# Crystals that contain germanium, calculated effective electron mass and band gap

The table lists the effective electron mass and band gap of 11 crystals that contain germanium, calculated with PBE+D3(BJ) in VASP 6.6.1. The crystal structures were relaxed beforehand with PBE.

| crystal | structure | electron mass (mₑ) | band gap (eV) |
|---|---|---|---|
| CsRbGe2Br6 | P4/mmm | 0.14 | 0.73 |
| In2SiGeO7 | Imma | 0.22 | 1.35 |
| Zn4Si3GeN8 | P1 | 0.29 | 2.61 |
| GaAuGeTe2Se2 | C2 | 0.06 | 0.30 |
| Si2GeSnO8 | C2 | 0.61 | 3.29 |
| Zn4SiGe3N8 | P1 | 0.21 | 1.83 |
| Si3GePb4C8 | I-4m2 | 0.14 | 0.84 |
| K4GeCS6 | P-62m | 1.14 | 1.57 |
| In4SiGe3O14 | R-3m | 0.19 | 1.15 |
| Si3Ge3N8 | R3 | 0.33 | 2.83 |
| SiGe3Pb4C8 | I-4m2 | 0.07 | 0.48 |

- Where the effective electron mass is larger, the band gap is mostly larger as well.
- Against this, K4GeCS6 has a larger effective electron mass than Zn4Si3GeN8 (1.14 mₑ against 0.29 mₑ) but a smaller band gap (1.57 eV against 2.61 eV).
- The effective electron mass ranges from 0.06 mₑ for GaAuGeTe2Se2 to 1.14 mₑ for K4GeCS6.